Densities of crystals of space group Fm-3m that contain fluorine

I calculated the densities of 13 crystals of space group Fm-3m that contain fluorine with SevenNet-l3i5, running SevenNet, and set out the values in the table below. The mean atomic mass is derived from the formula of each crystal and not from the calculations.

| crystal | mean atomic mass (u) | density (g/cm³) |
|---|---|---|
| K2TiAgF6 | 34.8 | 3.4 |
| Rb2NaCrF6 | 36.0 | 3.8 |
| YF3 | 36.5 | 5.5 |
| Rb2NaCoF6 | 36.7 | 4.0 |
| Rb2KCrF6 | 37.6 | 3.4 |
| HfTiF6 | 42.5 | 4.0 |
| HfVF6 | 42.9 | 4.1 |
| Rb2CrAgF6 | 44.5 | 4.3 |
| Cs3AlF6 | 54.0 | 4.3 |
| BiF3 | 66.5 | 9.2 |
| TiTl3F6 | 77.5 | 6.4 |
| CeTl3F6 | 86.7 | 6.1 |
| Tl3IrF6 | 91.9 | 7.5 |

I have separated the 3 crystals that contain thallium from the rest. Their mean density is 6.7 g/cm³, against 4.6 g/cm³ for the others. A higher mean atomic mass goes, in most cases, with a higher density. Consider HfTiF6 and YF3. The mean atomic mass is 42.5 u for HfTiF6 and 36.5 u for YF3, so HfTiF6 has the higher mean atomic mass. Its density, however, is lower: 4.0 g/cm³, as against 5.5 g/cm³. One might expect HfTiF6, with its heavier atoms, to be denser than YF3. It is not, because each atom in HfTiF6 occupies 17.59 Å³, compared with 10.92 Å³ in YF3, and this extra volume more than offsets the extra mass.